### Table: elastic constant C44 and volume per atom for crystals of two elements

Here are the calculated elastic constant C44 and volume per atom for 15 crystals of two elements, obtained with LDA in CP2K. The mean atomic masses are taken from the formulas and were not calculated.

| crystal | structure | C44 (GPa) | mean atomic mass (u) | volume per atom (Å³) |
|---|---|---|---|---|
| RbC8 | P6/mmm | 5.09 | 20.2 | 13.0 |
| Si5C3 | P-43m | 155.58 | 22.1 | 12.1 |
| TiB2 | P6/mmm | 289.70 | 23.2 | 8.2 |
| MgS | rock salt | 61.31 | 28.2 | 17.3 |
| Ca3Al | Fm-3m | 26.42 | 36.8 | 29.5 |
| CuO | zinc blende | 34.20 | 39.8 | 10.8 |
| NiS | rock salt | 91.63 | 45.4 | 12.2 |
| Ni3Si | Cu3Au type | 153.25 | 51.0 | 10.1 |
| Fe3Ge2 | P-6m2 | 71.22 | 62.6 | 12.7 |
| TiSe2 | CdI2 type | 20.36 | 68.6 | 20.1 |
| ZnSe | P4/nmm | 15.65 | 72.2 | 21.2 |
| ScTe | rock salt | 17.67 | 86.3 | 23.8 |
| B2Te5 | I4/m | 23.08 | 94.2 | 25.3 |
| CuI2 | P4_2/nmc | 9.11 | 105.8 | 30.6 |
| ZrTe | WC type | 117.26 | 109.4 | 23.1 |

Of the crystals in the table, TiB2 has the highest elastic constant C44, 289.70 GPa, and RbC8 the lowest elastic constant C44, 5.09 GPa. On the whole, the elastic constant C44 is lower where the volume per atom is larger. An exception is Ca3Al: its volume per atom is larger than that of RbC8 (29.5 Å³ against 13.0 Å³), yet its elastic constant C44 is higher (26.42 GPa against 5.09 GPa). The same kind of exception occurs for ZrTe and CuO. Although ZrTe has the larger volume per atom of the two (23.1 Å³ against 10.8 Å³), its elastic constant C44 is higher: 117.26 GPa against 34.20 GPa.